**Calculation record: surface energy, ionisation energy and band gap of films that contain oxygen**

Listed below are 12 films that contain oxygen with their surface energy, ionisation energy and band gap, calculated in the unnamed plane-wave code at the PBEsol level.

```
crystal         crystal structure    film  surface energy (J/m²)  ionisation energy (eV)  band gap (eV)
CoAs2O6(11-20)              P-31m   9.6 Å                   1.17                    6.18          0.260
SiO2(110)                  rutile   5.9 Å                   1.05                    8.14          4.156
BiVO4(100)               I4_1/amd  11.0 Å                   0.35                    7.44          2.478
LiNbO3(11-20)                 R3c   5.1 Å                   0.94                    6.37          3.593
ZrSiO4(001)                I4_1/a   7.8 Å                   1.09                    7.43          4.131
In2O3(0001)                  R-3c   4.8 Å                   1.24                    5.64          1.240
TiO2(100)                    Pbcn   6.8 Å                   1.28                    7.82          2.573
K2O(110)             antifluorite   6.7 Å                   0.37                    2.56          1.048
ZrO2(001)                    Pnma  19.4 Å                   0.82                    6.20          3.779
ZnO(10-10)               wurtzite   8.4 Å                   0.99                    5.82          1.005
CdSO4(100)                 Pmn2_1   9.8 Å                   0.39                    7.65          2.938
MgZnO2(10-10)                R-3m   4.3 Å                   1.95                    4.10          0.943
```

As a tendency, the crystals with the higher ionisation energies also have the larger band gaps. Compared with K2O(110), CoAs2O6(11-20) has a higher ionisation energy (6.18 eV against 2.56 eV) but a band gap that is smaller (0.260 eV against 1.048 eV). This pair runs against the tendency. BiVO4(100) and ZrSiO4(001) have nearly the same ionisation energy (7.44 eV and 7.43 eV) but clearly different band gaps (2.478 eV and 4.131 eV).